# Worked example with crystals of four elements and their effective hole mass and effective electron mass

For this exercise we took 9 crystals of four elements and calculated their effective hole mass and effective electron mass with PBEsol, using SIESTA. The results are in the table. We did not relax the structures in this step. They had already been relaxed with HSE06. The column with the mean atomic mass was taken from the formulas, not from the calculations.

| crystal | structure | hole mass (mₑ) | mean atomic mass (u) | electron mass (mₑ) |
|---|---|---|---|---|
| ScAgSeS | R3m | 0.302 | 66 | 1.200 |
| BaSnPbO4 | Cmc2_1 | 1.496 | 75 | 0.507 |
| ScTaPb2O6 | I4/m | 0.756 | 74 | 0.286 |
| Nb4Co4Si3Ge | P-43m | 0.539 | 64 | 0.208 |
| Cs3RbPb4Br12 | Im-3m | 0.154 | 114 | 0.202 |
| Zn4CdSe3S2 | R3m | 0.268 | 67 | 0.111 |
| GaInCu2S4 | I-42m | 0.270 | 55 | 0.096 |
| ZnAg2SiTe4 | I-4 | 0.188 | 102 | 0.080 |
| Zn2GaAgSe4 | I-42m | 0.208 | 78 | 0.076 |

Of all the crystals, BaSnPbO4 had the largest effective hole mass (1.496 mₑ), while Cs3RbPb4Br12 had the smallest (0.154 mₑ). As a rule, a larger effective electron mass went along with a larger effective hole mass in this table. The rule was a tendency, and it had exceptions.

Not all crystals followed this. Compared with ScTaPb2O6, ScAgSeS had a larger effective electron mass, 1.200 mₑ against 0.286 mₑ, and still a smaller effective hole mass, 0.302 mₑ against 0.756 mₑ. Likewise, Cs3RbPb4Br12 had a larger effective electron mass than GaInCu2S4 (0.202 mₑ versus 0.096 mₑ). Its effective hole mass, however, was smaller: we obtained 0.154 mₑ for Cs3RbPb4Br12 and 0.270 mₑ for GaInCu2S4.